Calculated maximum atomic spin moment, distance to the site's neighbours and change in volume per atom of point defects in crystals that contain oxygen

For 8 point defects in crystals that contain oxygen I computed the maximum atomic spin moment, distance to the site's neighbours and change in volume per atom with HSE06 in the unnamed plane-wave code. The table gives the results.

\begin{tabular}{lrrrrr}
\hline
crystal & crystal structure & defect & max. spin moment of an atom (μB) & mean distance to neighbours (Å) & change in volume (\%) \\
\hline
YVO4 & I4\_1/a & P-doped, cell of 24 atoms & 0.4 & 2.17 & 6.132 \\
GeO2 & P3\_121 & Li-doped, cell of 27 atoms & 0.8 & 1.88 & 4.094 \\
HfO2 & Pca2\_1 & 12.5\% Y & 0.5 & 2.30 & 2.824 \\
Y2Si2O7 & C2/m & Fe-doped, cell of 33 atoms & 3.2 & 1.76 & 1.710 \\
MgO & rock salt & Pd-doped, cell of 54 atoms & 1.4 & 2.20 & 1.101 \\
CaO2 & C2/c & 12.5\% Y & 0.2 & 2.35 & 0.274 \\
In2O3 & R-3c & 6.25\% Li & 0.6 & 2.20 & 0.072 \\
WO3 & P4/ncc & Au-doped, cell of 32 atoms & 0.8 & 1.93 & -1.138 \\
\hline
\end{tabular}

Broadly, the maximum atomic spin moment falls as the distance to the site's neighbours rises across the table, though not in every case. An exception to this tendency: Pd-doped MgO has a distance to the site's neighbours of 2.20 Å, above the 2.17 Å of P-doped YVO4, but its maximum atomic spin moment (1.4 μB) is larger than that of P-doped YVO4 (0.4 μB). The largest distance to the site's neighbours I found is that of CaO2 with 12.5% Y (2.35 Å). The smallest distance to the site's neighbours is that of Fe-doped Y2Si2O7 (1.76 Å).